The effective electron mass and band gap tabulated here were calculated for 9 crystals that contain sodium. The calculations used WC and were run in FLEUR MaX-R8.1. Each structure had already been relaxed with PBEsol, and these calculations were performed on the resulting geometries. The mean atomic mass is not a calculated result but follows directly from the chemical formula.

| crystal | electron mass (mₑ) | mean atomic mass (u) | band gap (eV) |
|---|---|---|---|
| Na3Sb (P6_3/mmc) | 0.067 | 47.68 | 0.441 |
| NaTlO (P6_3mc) | 0.261 | 81.12 | 0.888 |
| CsNaPb2Cl6 (P4/mmm) | 0.269 | 78.30 | 1.870 |
| NaAlTe2 (I4/mcm) | 0.280 | 76.29 | 1.242 |
| NaLiS (P4/nmm) | 0.310 | 20.66 | 3.114 |
| Na2O (antifluorite) | 0.323 | 20.66 | 1.980 |
| NaLiS2 (P3m1) | 0.487 | 23.51 | 1.105 |
| NaLi7O4 (Cm) | 0.648 | 11.30 | 4.302 |
| NaCoO2 (R-3m) | 1.081 | 28.48 | 0.903 |

As a rule, though not without exceptions, the crystals with a higher mean atomic mass are those with a smaller band gap. CsNaPb2Cl6 and NaCoO2 illustrate an exception: the mean atomic mass of CsNaPb2Cl6 (78.30 u) is higher than that of NaCoO2 (28.48 u), but the band gap of CsNaPb2Cl6 (1.870 eV) is larger than that of NaCoO2 (0.903 eV).